We consider 14 crystals that contain boron. Their volume per atom and density were calculated with VASP 6.6.1 at the PBE level and are listed below. The column with the mean atomic mass requires no calculation, since it is determined by the formula alone.

| crystal | volume per atom (Å³) | mean atomic mass (u) | density (g/cm³) |
|---|---|---|---|
| FeB3 (I4/mmm) | 6.77 | 22.07 | 5.4 |
| Sc3BP2 (P-4m2) | 16.33 | 34.60 | 3.5 |
| Ta3BN3 (P4mm) | 11.81 | 85.10 | 12.0 |
| B2Te (P-6m2) | 15.34 | 49.74 | 5.4 |
| GaBO6 (Fm-3m) | 11.23 | 22.07 | 3.3 |
| Ti2BN (P4/mmm) | 10.01 | 30.14 | 5.0 |
| CaB12 (Im-3m) | 8.53 | 13.06 | 2.5 |
| AlB2H2 (Cmmm) | 7.53 | 10.12 | 2.2 |
| W2B5 (P6/mmm) | 11.43 | 60.25 | 8.8 |
| ScBBr6 (P4/mnc) | 35.76 | 66.90 | 3.1 |
| MgB (P-3m1) | 13.75 | 17.56 | 2.1 |
| LiB4O2 (I4/mmm) | 8.79 | 11.74 | 2.2 |
| Al4B3Sb (P4/mmm) | 15.13 | 32.76 | 3.6 |
| NaB4 (P3m1) | 10.91 | 13.25 | 2.0 |

The largest volume per atom is found for ScBBr6 and the smallest for FeB3. On the whole, the crystals with the larger volume per atom are also those with the higher mean atomic mass.

Compare Sc3BP2 with Ta3BN3. The volume per atom is larger for Sc3BP2 (16.33 Å³, against 11.81 Å³), while the mean atomic mass of Sc3BP2 is lower (34.60 u, against 85.10 u). Likewise, MgB has a larger volume per atom than Ti2BN, 13.75 Å³ as opposed to 10.01 Å³, but its mean atomic mass of 17.56 u is lower than that of Ti2BN, which is 30.14 u. GaBO6 and W2B5 have nearly the same volume per atom (11.23 Å³ and 11.43 Å³) but clearly different mean atomic masses: 22.07 u and 60.25 u. Because volumes from PBE are usually slightly larger than measured values, the densities derived from them are usually slightly too low.